## A table of crystals with the rock-salt structure that contain iodine with their band gap, lattice parameter a and density

For this exercise, the band gap, lattice parameter a and density of 6 crystals with the rock-salt structure that contain iodine were calculated with SCAN, using VASP, and collected in the table below.

| crystal | band gap (eV) | a (Å) | density (g/cm³) |
|---|---|---|---|
| CsI | 4.42 | 7.757 | 3.70 |
| KI | 4.56 | 7.058 | 3.14 |
| InI | 1.50 | 6.961 | 4.76 |
| NaI | 4.45 | 6.424 | 3.76 |
| AgI | 0.99 | 6.094 | 6.89 |
| LiI | 5.00 | 6.004 | 4.11 |

The largest lattice parameter a in the table belonged to CsI, at 7.757 Å, while LiI had the smallest lattice parameter a, at 6.004 Å. When the crystals were compared by density and by lattice parameter a, a higher density was mostly matched by a smaller lattice parameter a. This did not hold for CsI and KI. Although the density was higher for CsI (3.70 g/cm³) than for KI (3.14 g/cm³), the lattice parameter a of CsI (7.757 Å) was larger than that of KI (7.058 Å).